The table lists the Debye temperature, effective hole mass and birefringence of 11 crystals that contain silicon. All values were calculated with LDA in VASP.

```
crystal                elastic Debye temperature (K)  hole mass (mₑ)  birefringence, extraordinary less ordinary index
Mg6SiTe2C (Fm-3m)                                381             0.2                                            0.0000
HfPtSi (half-Heusler)                            309             0.4                                            0.0000
SiSn3C4 (P-43m)                                  556             0.5                                            0.0000
Si3SnC4 (P-43m)                                  843             0.6                                            0.0000
SiO2 (rutile)                                   1192             1.2                                            0.0485
SnSiO4 (I4_1md)                                  650             1.3                                            0.0823
MgZnSi2O6 (R3)                                   787             2.1                                            0.0000
YTaSi2O8 (I-4m2)                                 634             2.4                                            0.0774
ScTaSi2O8 (I-4m2)                                697             2.4                                            0.0571
SnSiO4 (I-4m2)                                   553             2.8                                            0.0256
Hf4TiSi2SnO16 (P-4m2)                            471             7.6                                            0.1343
```

The highest Debye temperature in the table belonged to SiO2 (1192 K), the lowest to HfPtSi (309 K). In this set, the effective hole mass did not follow the Debye temperature in any clear way.